**Minimum optical phonon frequency, elastic constant C33 and lattice parameter a of crystals of space group I4mm that contain germanium**

I ran SevenNet-0 calculations in SevenNet 0.13.0 for 9 crystals of space group I4mm that contain germanium, and the table gives the resulting minimum optical phonon frequency, elastic constant C33 and lattice parameter a.

```
crystal    min. optical phonon at Γ (cm⁻¹)  C33 (GPa)  a (Å)
MoSiGe                              120.53        358  3.274
VSiGe                               111.42        301  3.203
WSiGe                               102.99        360  3.281
LaNi2SiGe                            74.97        144  4.156
W3MoSi7Ge                            65.82        407  4.587
BaAl2AuGe                            59.72         62  4.494
BaAuSi2Ge                            47.84         61  4.518
BaIn2AuGe                            32.17         54  4.767
LaIn2SiGe                            31.25         72  4.319
```

Crystals with a higher elastic constant C33 mostly had a higher minimum optical phonon frequency as well. One exception was W3MoSi7Ge: its elastic constant C33 was higher than that of VSiGe (407 GPa against 301 GPa), yet its minimum optical phonon frequency was lower (65.82 cm⁻¹ against 111.42 cm⁻¹). W3MoSi7Ge had the highest elastic constant C33 in the table (407 GPa), and BaIn2AuGe had the lowest elastic constant C33 (54 GPa).